## Calculated densities of states near the Fermi level for crystals of three elements

The densities of states near the Fermi level shown here were obtained from r2SCAN+rVV10 calculations in VASP for 8 crystals of three elements. For the geometry, structures that had previously been relaxed with PBE were used. The mean atomic mass in the table was not a result of the calculations but followed directly from the formula of each crystal.

```
crystal            DOS within 0.2 eV of the Fermi level (states/eV per atom)  mean atomic mass (u)
Zr4CoAu (I422)                                                          1.16                103.47
Ca6InAu (C2/m)                                                          0.94                 69.03
LaNi2Ge2 (I4/mmm)                                                       0.76                 80.31
Mn2ZnNi (P4/mmm)                                                        0.49                 58.49
TiVO4 (Cmmm)                                                            0.44                 27.13
Nb2CrN3 (Immm)                                                          0.42                 46.64
Ti3NbN4 (P4/mmm)                                                        0.41                 36.57
InAuSn2 (P-3m1)                                                         0.34                137.30
```

Across the table, the mean atomic mass did not follow the density of states near the Fermi level in any clear way. Zr4CoAu came out with the highest density of states near the Fermi level, 1.16 states/eV per atom, and InAuSn2 with the lowest density of states near the Fermi level, 0.34 states/eV per atom. The mean density of states near the Fermi level was 0.81 states/eV per atom for the 3 crystals that contain gold and 0.50 states/eV per atom for the remaining ones.